# Computed band gap and refractive index for crystals that contain oxygen

Let me start with what is in the table: 7 crystals that contain oxygen and their band gap and refractive index, each value from a VASP calculation with PBE.

```
crystal,band gap (eV),long-wavelength refractive index
AgBiO2 (P6_3/mmc),0.76,2.5
Na3IO (Pm-3m),1.98,1.9
TiSnO4 (Pmma),2.66,1.7
Zr2N2O (I4/mmm),1.59,2.4
LiRhO2 (R-3m),1.34,2.7
TiO2 (R32),3.49,1.8
BaCu2O2 (I4_1/amd),1.43,2.4
```

Of all the crystals here, TiO2 gives the largest band gap, 3.49 eV, and AgBiO2 the smallest band gap, 0.76 eV. On the whole, refractive index and band gap pull in opposite directions, in the sense that crystals whose refractive index is higher mostly have a smaller band gap. Take LiRhO2 and AgBiO2, though. The refractive index of LiRhO2 is higher, 2.7 to 2.5, but its band gap, at 1.34 eV, is larger than the 0.76 eV of AgBiO2.